# Overview of effective hole mass, band gap and effective electron mass in crystals that contain aluminium

The table below lists the effective hole mass, band gap and effective electron mass of 7 crystals that contain aluminium, all calculated with LDA in GPAW. The geometries used here come from an earlier relaxation with PBE.

| crystal | structure | hole mass (mₑ) | band gap (eV) | electron mass (mₑ) |
|---|---|---|---|---|
| AlBSbAs | R3m | 0.20 | 0.713 | 0.331 |
| AlAgTe2 | I-42d | 0.21 | 0.835 | 0.087 |
| AlAgSe2 | I-42d | 0.31 | 0.871 | 0.107 |
| Al4Sb2AsP | Fmm2 | 0.35 | 0.797 | 0.202 |
| ScAlGa2N4 | P3m1 | 0.58 | 2.425 | 0.236 |
| LuYAl2O6 | P-3m1 | 1.27 | 3.376 | 0.383 |
| YAl2GaO6 | R3 | 2.05 | 3.900 | 0.373 |

YAl2GaO6 has the largest band gap in the table, at 3.900 eV, while AlBSbAs has the smallest band gap, at 0.713 eV. Crystals with a larger band gap mostly show a larger effective hole mass as well, with some exceptions. This does not hold for AlAgTe2 and Al4Sb2AsP. The band gap of AlAgTe2 is larger (0.835 eV against 0.797 eV), but its effective hole mass of 0.21 mₑ is smaller than the 0.35 mₑ of Al4Sb2AsP.